This covers 14 films that contain nitrogen. For each one the table gives electron affinity and ionisation energy, calculated with HSE06 in VASP 6.6.1. Before these runs, the structures were relaxed with a different method, PBE.

| crystal | crystal structure | film | electron affinity (eV) | ionisation energy (eV) |
|---|---|---|---|---|
| Sn3N4(0001) | P6_3/m | 8.7 Å | 5.5 | 6.396 |
| Ge3N4(0001) | P6_3/m | 6.2 Å | 4.8 | 7.009 |
| InN(110) | zinc blende | 10.7 Å | 4.8 | 5.827 |
| Ga2In2SbAsN2(11-20) | – | 7 Å, Sb at the surface | 4.3 | 4.778 |
| B2PN(11-20) | P3m1 | 5.8 Å | 4.0 | 5.716 |
| YSc3Ga2In3N9(010) | – | 7 Å, Ga at the surface | 3.9 | 5.193 |
| ScInN2(110) | P4/mmm | 6.9 Å | 3.7 | 4.190 |
| Al2PN(11-20) | P3m1 | 7.0 Å | 3.4 | 5.809 |
| AlB3N4(11-20) | P3m1 | 4.1 Å | 3.1 | 6.055 |
| YScN2(110) | P4/mmm | 14.2 Å | 2.7 | 3.770 |
| ScGaN2(11-20) | P3m1 | 5.1 Å | 2.5 | 5.050 |
| Ca2HN(11-20) | P-3m1 | 5.3 Å | 1.7 | 2.906 |
| Sc2BiN3(010) | Immm | 9.6 Å | 1.7 | 4.071 |
| La2YSc2InN6(010) | – | 7 Å, La at the surface | 1.5 | 2.562 |

- The electron affinity ranges from 1.5 eV for La2YSc2InN6(010) to 5.5 eV for Sn3N4(0001).
- Electron affinity and ionisation energy tend to go together. Where the electron affinity is larger, the ionisation energy is usually higher too.
- The trend breaks for Ga2In2SbAsN2(11-20) and AlB3N4(11-20). Their electron affinities are 4.3 eV and 3.1 eV, their ionisation energies 4.778 eV and 6.055 eV. So Ga2In2SbAsN2(11-20) has the larger electron affinity but a lower ionisation energy.
- The 6 crystals that contain scandium have a mean electron affinity of 2.7 eV. The others average 3.9 eV.